Outward shift of the neighbours and maximum shift of a host atom of point defects in crystals that contain silicon: calculated values

Below are the outward shift of the neighbours and maximum shift of a host atom of 14 point defects in crystals that contain silicon, all calculated with Tersoff using LAMMPS 22 Jul 2025.

```json
[
  {"crystal": "Si5Ge3", "crystal structure": "Pm", "defect": "Ge vacancy (site 6 of 6), cell of 31 atoms", "mean outward shift of neighbours (Å)": 0.15, "max. shift of a host atom (Å)": 0.81},
  {"crystal": "Si11Ge5", "crystal structure": "Pm", "defect": "Si-on-Ge antisite (site 2 of 5), cell of 32 atoms", "mean outward shift of neighbours (Å)": -0.03, "max. shift of a host atom (Å)": 0.04},
  {"crystal": "Si3Ge4", "crystal structure": "R3m", "defect": "Ge vacancy (site 1 of 8), cell of 41 atoms", "mean outward shift of neighbours (Å)": -0.66, "max. shift of a host atom (Å)": 2.64},
  {"crystal": "Si9Ge", "crystal structure": "Cm", "defect": "Si vacancy (site 8 of 9), cell of 29 atoms", "mean outward shift of neighbours (Å)": 0.24, "max. shift of a host atom (Å)": 0.24},
  {"crystal": "SiGe2", "crystal structure": "C2/m", "defect": "Ge-on-Si antisite (next to 2 Ge and 2 Si), cell of 36 atoms", "mean outward shift of neighbours (Å)": 0.03, "max. shift of a host atom (Å)": 0.04},
  {"crystal": "SiO2", "crystal structure": "C2", "defect": "O vacancy (site 5 of 5), cell of 35 atoms", "mean outward shift of neighbours (Å)": -0.31, "max. shift of a host atom (Å)": 0.33},
  {"crystal": "SiGe13", "crystal structure": "R3m", "defect": "Ge vacancy (site 10 of 13), cell of 41 atoms", "mean outward shift of neighbours (Å)": 0.12, "max. shift of a host atom (Å)": 0.13},
  {"crystal": "Si3Ge5", "crystal structure": "P3m1", "defect": "Ge-on-Si antisite (site 3 of 3), cell of 32 atoms", "mean outward shift of neighbours (Å)": 0.03, "max. shift of a host atom (Å)": 0.04},
  {"crystal": "Si15Ge", "crystal structure": "Cm", "defect": "Si vacancy (site 14 of 15), cell of 47 atoms", "mean outward shift of neighbours (Å)": 0.13, "max. shift of a host atom (Å)": 0.42},
  {"crystal": "Si5Ge2", "crystal structure": "Cm", "defect": "Si vacancy (site 4 of 10), cell of 27 atoms", "mean outward shift of neighbours (Å)": 0.15, "max. shift of a host atom (Å)": 0.20},
  {"crystal": "Si7C", "crystal structure": "C2/m", "defect": "Si vacancy (site 5 of 7), cell of 31 atoms", "mean outward shift of neighbours (Å)": -0.50, "max. shift of a host atom (Å)": 1.93},
  {"crystal": "Si2Ge", "crystal structure": "Imm2", "defect": "Si-on-Ge antisite, cell of 30 atoms", "mean outward shift of neighbours (Å)": -0.03, "max. shift of a host atom (Å)": 0.04},
  {"crystal": "SiGe", "crystal structure": "Imm2", "defect": "Si-on-Ge antisite (next to 3 Ge and 1 Si), −1% biaxial strain in the (001) plane, cell of 32 atoms", "mean outward shift of neighbours (Å)": -0.03, "max. shift of a host atom (Å)": 0.03},
  {"crystal": "Si9Ge5", "crystal structure": "R3m", "defect": "Ge vacancy (site 5 of 5), cell of 41 atoms", "mean outward shift of neighbours (Å)": 0.10, "max. shift of a host atom (Å)": 0.25}
]
```

In this set, the Ge vacancy in Si3Ge4 has the largest maximum shift of a host atom and the Si-on-Ge antisite in SiGe the smallest maximum shift of a host atom, with values of 2.64 Å and 0.03 Å. Across the table, the maximum shift of a host atom and the outward shift of the neighbours vary without a clear pattern between them.